For 9 crystals of four elements, the formation energy and volume per atom given here were computed with r2SCAN, using VASP.

| crystal | structure | formation energy (eV/atom) | volume per atom (Å³) |
|---|---|---|---|
| MgAg2SnTe4 | Aem2 | -0.384 | 33.62 |
| Mg2SnPBr3 | P4/mmm | -0.975 | 25.62 |
| Ba3SrTa2O9 | P-3m1 | -3.306 | 15.60 |
| CdHgTeS | Pmm2 | -0.397 | 30.37 |
| Nb2Ge3Pb4C3 | P3m1 | 0.662 | 22.32 |
| MgZn2CdO4 | R3m | -1.808 | 12.87 |
| HfTi2NbO8 | Imm2 | -3.347 | 11.33 |
| GaIn5SbAs5 | P3m1 | -0.369 | 28.57 |
| Hf2TiVO8 | Imm2 | -3.403 | 11.28 |

- No crystal here exceeds MgAg2SnTe4 in volume per atom, and none falls below Hf2TiVO8, whose value of 11.28 Å³ compares with 33.62 Å³ for MgAg2SnTe4.
- Crystals with a higher formation energy tend to have a larger volume per atom as well, though the trend is not strict.
- Not every pair follows it, however. For Nb2Ge3Pb4C3 the formation energy is 0.662 eV/atom and for CdHgTeS it is -0.397 eV/atom, so Nb2Ge3Pb4C3 has the higher formation energy, but its volume per atom of 22.32 Å³ is smaller than the 30.37 Å³ found for CdHgTeS.
- Averaged over the 4 crystals that contain oxygen, the volume per atom is 12.77 Å³, against 28.10 Å³ for the rest.